**Table of films that contain strontium with surface energy and mean nearest-neighbour distance**

Here are 10 films that contain strontium with their surface energy and mean nearest-neighbour distance. These values come from PET-MAD-S 1.6+D3(BJ) calculations run in UPET.

```
crystal	crystal structure	film	surface energy (J/m²)	mean nearest-neighbour distance (Å)
BaSrBi(100)	Imm2	7.7 Å	0.539	3.483
SrHfO3(100)	Pnma	11.5 Å	1.693	2.104
SrMg2Bi2(11-20)	P-3m1	9.6 Å	0.729	2.976
SrSi2(001)	P4_332	6.6 Å	1.001	2.641
BaSrSi4(110)	C222_1	13.3 Å	0.969	2.653
SrCaSbI(110)	P4/mmm	6.6 Å	0.354	3.172
Sr2TiO4(001)	I4/mmm	6.3 Å	0.944	2.152
SrCa2F6(110)	Immm	9.8 Å	0.556	2.360
Sr2ZrTiO6(100)	I4/m	5.6 Å	1.319	2.014
Sr2SO(11-20)	R-3m	4.0 Å	0.758	2.449
```

Of all the entries, SrCaSbI(110) has the lowest surface energy (0.354 J/m²), while SrHfO3(100) has the highest (1.693 J/m²). On the whole, surface energy and mean nearest-neighbour distance move in opposite directions here. Where the surface energy is higher, the mean nearest-neighbour distance is usually smaller.

Compare BaSrSi4(110) with SrCa2F6(110). Although BaSrSi4(110) has the higher surface energy, 0.969 J/m² against 0.556 J/m², its mean nearest-neighbour distance of 2.653 Å is larger than that of SrCa2F6(110), 2.360 Å. SrSi2(001) and Sr2TiO4(001) are also an exception. The surface energy of SrSi2(001) (1.001 J/m²) is higher than that of Sr2TiO4(001) (0.944 J/m²), and still the mean nearest-neighbour distance of SrSi2(001) (2.641 Å) is larger than the 2.152 Å of Sr2TiO4(001). Splitting the table helps here: 4 crystals contain oxygen, with a mean surface energy of 1.179 J/m², while the others average 0.691 J/m².